I calculated the density and volume per atom of 11 crystals of space group Ibam with r2SCAN+rVV10 in VASP 6.6.1, and the table below lists the results. Unlike the other columns, the mean atomic mass is not computed but read off the formula.

```json
[
  {"crystal": "GeTe", "density (g/cm³)": 4.63, "volume per atom (Å³)": 35.9, "mean atomic mass (u)": 100.11},
  {"crystal": "SiTe2", "density (g/cm³)": 4.52, "volume per atom (Å³)": 34.7, "mean atomic mass (u)": 94.43},
  {"crystal": "SnSe2", "density (g/cm³)": 4.70, "volume per atom (Å³)": 32.6, "mean atomic mass (u)": 92.22},
  {"crystal": "GeSe2", "density (g/cm³)": 4.39, "volume per atom (Å³)": 29.1, "mean atomic mass (u)": 76.86},
  {"crystal": "SiSe2", "density (g/cm³)": 3.69, "volume per atom (Å³)": 27.9, "mean atomic mass (u)": 62.01},
  {"crystal": "CdCl2", "density (g/cm³)": 3.81, "volume per atom (Å³)": 26.7, "mean atomic mass (u)": 61.10},
  {"crystal": "SnS2", "density (g/cm³)": 3.50, "volume per atom (Å³)": 28.9, "mean atomic mass (u)": 60.94},
  {"crystal": "BeBr2", "density (g/cm³)": 3.57, "volume per atom (Å³)": 26.1, "mean atomic mass (u)": 56.27},
  {"crystal": "GeS2", "density (g/cm³)": 2.97, "volume per atom (Å³)": 25.5, "mean atomic mass (u)": 45.58},
  {"crystal": "SiS2", "density (g/cm³)": 2.11, "volume per atom (Å³)": 24.2, "mean atomic mass (u)": 30.74},
  {"crystal": "BeCl2", "density (g/cm³)": 2.05, "volume per atom (Å³)": 21.6, "mean atomic mass (u)": 26.64}
]
```

On the whole the mean atomic mass goes up with the volume per atom, with some exceptions. One exception is SnS2: its volume per atom is larger than that of SiSe2 (28.9 Å³ against 27.9 Å³), yet its mean atomic mass is lower (60.94 u against 62.01 u). GeTe has the largest volume per atom in the table (35.9 Å³), and BeCl2 has the smallest volume per atom (21.6 Å³). Replacing one element by the next in its group, SiS2 24.2 Å³, SiSe2 27.9 Å³, SiTe2 34.7 Å³, raises the volume per atom each time.